Crystals that contain hafnium, with minimum direct gaps

We calculated the minimum direct gaps of 11 crystals that contain hafnium with RPBE, using Quantum ESPRESSO. The table collects the results. Structure relaxation was done separately, with r2SCAN. The mean atomic mass is read off the formula. It is not an output of the calculations.

```
crystal,structure,mean atomic mass (u),minimum direct gap (eV)
KLaHfTiO6,F-43m,50.0,2.50
Hf3TiO8,I-42m,59.3,3.60
ZrHfPb2O6,P4mm,78.0,2.59
Zr3Hf3N4O6,Cm,60.1,3.07
HfTiSi2O8,P2,34.2,2.80
Hf3SiO8,Immm,57.6,2.97
ZrHfTi2O8,C222,41.1,2.30
LiLaHfTiO6,F-43m,46.8,2.56
HfSi2SnO8,P2,40.1,3.79
NaLaHfTiO6,F-43m,48.4,2.54
Hf2SnPbO6,Amm2,77.9,2.57
```

The minimum direct gap ranges from 2.30 eV for ZrHfTi2O8 up to 3.79 eV for HfSi2SnO8. Sorting by minimum direct gap does not bring the mean atomic mass into any clear order. Averaged over the 3 crystals that contain silicon, the minimum direct gap is 3.19 eV. Over the remaining ones it is 2.72 eV. ZrHfPb2O6 (minimum direct gap 2.59 eV) and LiLaHfTiO6 (minimum direct gap 2.56 eV) are nearly level in minimum direct gap. In mean atomic mass they differ clearly, 78.0 u against 46.8 u.